Worked example: the densities of states near the Fermi level of crystals that contain lanthanum

For 6 crystals that contain lanthanum, the densities of states near the Fermi level were computed with LDA. The program used was PySCF 2.15.1. The table summarises the results. These calculations start from crystal structures that had been relaxed with PBEsol. The mean atomic mass given in the table is not a result of the calculations. It follows directly from the chemical formula.

| crystal | DOS within 0.2 eV of the Fermi level (states/eV per atom) | mean atomic mass (u) |
|---|---|---|
| La8Te (P-62m) | 1.389 | 137.7 |
| La8Se (P-62m) | 1.328 | 132.3 |
| La8S (P-62m) | 1.254 | 127.0 |
| LaTe (rock salt) | 0.571 | 133.3 |
| La2HgSi2Pb (Imm2) | 0.355 | 123.6 |
| LaB6 (Pm-3m) | 0.125 | 29.1 |

Of the crystals in the table, La8Te has the highest density of states near the Fermi level, 1.389 states/eV per atom, and LaB6 has the lowest, 0.125 states/eV per atom. Broadly speaking, the mean atomic mass increases with the density of states near the Fermi level in this set, so that a higher density of states near the Fermi level generally means a higher mean atomic mass. The tendency does not hold for every pair. Compare La8Se and LaTe: La8Se has the higher density of states near the Fermi level (1.328 states/eV per atom against 0.571 states/eV per atom), while its mean atomic mass is lower (132.3 u against 133.3 u). In the series La8S 1.254 states/eV per atom, La8Se 1.328 states/eV per atom, La8Te 1.389 states/eV per atom, a single element is replaced by the next one down its group, and each replacement raises the density of states near the Fermi level.